Gallium-doped crystals that contain tellurium: distance to the site's neighbours and change in volume per atom

To get a feel for how such data can be read, we start from a table of 6 gallium-doped crystals that contain tellurium. Their distance to the site's neighbours and change in volume per atom were calculated with r2SCAN+D3(BJ) in the unnamed code.

| crystal | crystal structure | defect | mean distance to neighbours (Å) | change in volume (%) |
|---|---|---|---|---|
| Cd4Te3S | Pmm2 | Ga-doped, cell of 32 atoms | 2.727 | -0.1 |
| Zn4BeTe2Se3 | Imm2 | Ga-doped, cell of 30 atoms | 2.635 | 1.3 |
| In3Te4 | R-3m | Ga-doped, cell of 28 atoms | 2.958 | -1.1 |
| Sb2Te3 | R-3m | Ga-doped, cell of 35 atoms | 2.917 | -1.2 |
| CdHg3Te4 | Pmm2 | Ga-doped, cell of 32 atoms | 2.679 | -0.3 |
| TiTe2 | CdI2 type | Ga-doped, cell of 27 atoms | 2.803 | 1.0 |

In most cases, the crystal with the larger change in volume per atom of a pair is also the one whose distance to the site's neighbours is smaller, so one property tends to fall as the other rises. Not every pair follows the trend, however. Ga-doped TiTe2 has a larger change in volume per atom than Ga-doped CdHg3Te4, with 1.0 % compared with -0.3 %, but its distance to the site's neighbours of 2.803 Å is larger than the 2.679 Å of Ga-doped CdHg3Te4. Reading down the column, we find that the change in volume per atom is largest for Ga-doped Zn4BeTe2Se3, at 1.3 %, and smallest for Ga-doped Sb2Te3, at -1.2 %.